Density of states near the Fermi level, change in volume per atom and distance to the site's neighbours of point defects in crystals that contain hafnium

We calculate the density of states near the Fermi level, change in volume per atom and distance to the site's neighbours of 15 point defects in crystals that contain hafnium with PBEsol in VASP, and the following table reports the results.

| crystal | crystal structure | defect | DOS within 0.4 eV of the Fermi level (states/eV per atom) | change in volume (%) | mean distance to neighbours (Å) |
|---|---|---|---|---|---|
| Hf3NbN4 | Pm-3m | 12.5% Se | 0.404 | 8.8 | 2.485 |
| HfTi3N2 | Amm2 | 16.7% Sn | 0.543 | 4.0 | 2.411 |
| Zr2HfTi2N5 | R3m | 6.67% S | 0.369 | 3.5 | 2.438 |
| Hf4N3 | I4/mmm | 6.67% P | 0.434 | 3.1 | 2.413 |
| Hf4C3N | R-3m | P-doped, cell of 32 atoms | 0.192 | 2.5 | 2.423 |
| Sr3Hf2TaO9 | P4/mmm | N-doped, cell of 30 atoms | 0.108 | 0.3 | 1.992 |
| ZrHfAl6 | I4mm | 20% Sc | 0.282 | 0.2 | 2.883 |
| Hf | Cmcm | 12.5% Zr, +0.75% biaxial strain in the (10-10) plane | 0.918 | 0.2 | 3.137 |
| Hf5CN4 | R-3m | 8.33% O | 0.273 | 0.1 | 2.342 |
| Hf4Nb2CN5 | P-3m1 | 5% O | 0.246 | 0.0 | 2.253 |
| Hf2TaNbN4 | P-6m2 | Na-doped, cell of 32 atoms | 0.286 | -0.2 | 2.293 |
| ZrHfTi2Si8 | Pm | W-doped, cell of 24 atoms | 0.367 | -0.4 | 2.702 |
| HfC | rock salt | 6.25% W | 0.188 | -1.3 | 2.229 |
| Zr3HfC4 | P4/mmm | W-doped, cell of 32 atoms | 0.194 | -1.6 | 2.233 |
| Hf2GaSb3 | P-4m2 | 25% W | 0.367 | -3.2 | 2.895 |

The table shows a general tendency for the density of states near the Fermi level to rise as the distance to the site's neighbours rises. One exception concerns ZrHfAl6 with 20% Sc and HfTi3N2 with 16.7% Sn: ZrHfAl6 with 20% Sc has the larger distance to the site's neighbours, 2.883 Å compared with 2.411 Å, but its density of states near the Fermi level, 0.282 states/eV per atom, is lower than the 0.543 states/eV per atom of HfTi3N2 with 16.7% Sn. Likewise, P-doped Hf4C3N reaches a larger distance to the site's neighbours than Na-doped Hf2TaNbN4 (2.423 Å versus 2.293 Å) and still has a lower density of states near the Fermi level, with 0.192 states/eV per atom against 0.286 states/eV per atom. For HfTi3N2 with 16.7% Sn the distance to the site's neighbours is 2.411 Å, for P-doped Hf4C3N it is 2.423 Å, almost the same. The density of states near the Fermi level, in contrast, differs clearly: 0.543 states/eV per atom and 0.192 states/eV per atom.